Volume per atom and density across crystals of space group P4/mmm that contain oxygen

This table gives volume per atom and density for 17 crystals of space group P4/mmm that contain oxygen. Calculations done in SIESTA 5.4.2 at the PBEsol level.

| crystal | volume per atom (Å³) | density (g/cm³) |
|---|---|---|
| BaHfSO2 | 17.8 | 7.102 |
| SrRuSO2 | 15.0 | 5.581 |
| LaYAl2O6 | 10.4 | 6.029 |
| Ru2SnPbO6 | 12.1 | 8.565 |
| BaSrHf2O6 | 14.1 | 8.011 |
| NbSnPb2O6 | 13.8 | 8.708 |
| Ba2CoHgO4 | 17.0 | 7.284 |
| Sr2TiSnO6 | 12.7 | 5.731 |
| CaTi2PbO6 | 11.7 | 6.224 |
| Sr2HfNbO6 | 13.4 | 6.719 |
| CaZr2PbO6 | 14.0 | 6.250 |
| Cd2Hg2SeO3 | 16.2 | 9.629 |
| ScNbPb2O6 | 13.4 | 8.060 |
| CaHf2PbO6 | 13.7 | 8.516 |
| Sr2NbBiO6 | 15.2 | 6.251 |
| BaSnSeO2 | 19.7 | 6.199 |
| K3TaBi2O9 | 14.5 | 6.579 |

Largest value of density is for Cd2Hg2SeO3 (9.629 g/cm³). Smallest is for SrRuSO2 (5.581 g/cm³). Checked volume per atom against density. No clear relation in this set. Density follows from two numbers. One is the mean atomic mass in u. The other is the volume per atom in Å³. Mass over volume, times 1.6605, gives g/cm³.